The work function and maximum atomic spin moment in this table were calculated for 14 films that contain iron with PBEsol. The calculations were run in GPAW.

| crystal | crystal structure | film | work function (eV) | max. spin moment of an atom (μB) |
|---|---|---|---|---|
| FeNi3(100) | Pmmn | 8.0 Å | 5.184 | 2.9 |
| Sc2InFeNi(100) | – | 7 Å, Fe at the surface | 3.483 | 2.1 |
| Fe3Ni2(001) | Immm | 6.6 Å | 4.611 | 2.6 |
| Ga3Fe(001) | P4_2/mnm | 16.2 Å | 4.550 | 1.2 |
| Fe3Os3Ge2(111) | – | 8 Å, Os at the surface | 4.790 | 2.1 |
| FePd(11-20) | R-3m | 9.3 Å | 4.454 | 3.0 |
| Fe3Ni5Ru2(110) | – | 9 Å, Ru at the surface | 4.970 | 2.6 |
| FeCo(11-20) | R-3m | 3.7 Å | 3.400 | 2.8 |
| AlFe(110) | CsCl type | 10.1 Å | 4.647 | 1.9 |
| MnFe2Co2(010) | Imm2 | 3.5 Å | 4.696 | 3.1 |
| Fe3NiP2(100) | Pmn2_1 | 7.0 Å | 4.801 | 2.3 |
| FeNi(100) | Pmmn | 3.8 Å | 4.354 | 2.9 |
| Fe3Ge2(11-20) | P-6m2 | 3.9 Å | 4.687 | 2.0 |
| FeCoNi(11-20) | P3m1 | 3.7 Å | 4.472 | 2.8 |

In this table, the maximum atomic spin moment and the work function show no clear relation to each other. At 5.184 eV, the work function of FeNi3(100) is the largest listed here. The smallest value, 3.400 eV, is that of FeCo(11-20).